Using PySCF, we computed the densities of states near the Fermi level of 13 crystals of two elements at the PBE level. The results are listed in the table. All calculations were performed on structures that had previously been relaxed with PBEsol. The mean atomic mass is included for reference and is fixed by the formula, independent of the calculations.

```
crystal,DOS within 0.2 eV of the Fermi level (states/eV per atom),mean atomic mass (u)
WMo5 (P2/m),0.58,111
TiH2 (fluorite),0.57,17
WS2 (P4_2/mnm),0.55,83
MnSi (P2_13),0.54,42
SbTe (NiAs type),0.52,125
Pd4S (P-42_1c),0.52,92
Sn2Pb (antifluorite),0.45,148
Al3Ag (Cu3Au type),0.34,47
WN (P6_3/mmc),0.30,99
InAg3 (Cu3Au type),0.29,110
InAg3 (Cmmm),0.27,110
HfSi2 (Cmcm),0.22,78
ScAs (rock salt),0.13,60
```

Within this set, the density of states near the Fermi level and the mean atomic mass show no clear relation to each other.